This table holds 8 crystals that contain zirconium. Each row gives the density of states near the Fermi level and mean nearest-neighbour distance, calculated with optB88-vdW in CP2K 2026.2.

```
crystal           DOS within 0.2 eV of the Fermi level (states/eV per atom)  mean nearest-neighbour distance (Å)
Zr5Se4 (I4/m)                                                           0.7                               2.8067
Zr4Ge3Sn (P3m1)                                                         0.7                               2.7553
ZrTiSi2 (Pmmn)                                                          0.4                               2.6299
Zr2NbCN2 (P3m1)                                                         0.3                               2.2707
ZrSi (Pnma)                                                             0.3                               2.6191
ZrTa3C4 (Cmmm)                                                          0.3                               2.2414
ZrHf2C3 (I4/mmm)                                                        0.1                               2.3178
ZrSi (Cmmm)                                                             0.4                               2.7390
```

At the top of the mean nearest-neighbour distance scale stands Zr5Se4, with 2.8067 Å. At the bottom stands ZrTa3C4, with 2.2414 Å. The mean nearest-neighbour distance and the density of states near the Fermi level tend to rise together. A larger mean nearest-neighbour distance usually goes with a higher density of states near the Fermi level. An exception is ZrHf2C3 against ZrTa3C4: ZrHf2C3 has the larger mean nearest-neighbour distance of the two (2.3178 Å against 2.2414 Å), yet its density of states near the Fermi level of 0.1 states/eV per atom is lower than that of ZrTa3C4 (0.3 states/eV per atom). Zr4Ge3Sn and ZrSi (Cmmm) match closely in mean nearest-neighbour distance, at 2.7553 Å and 2.7390 Å. In density of states near the Fermi level they differ clearly, with 0.7 states/eV per atom and 0.4 states/eV per atom.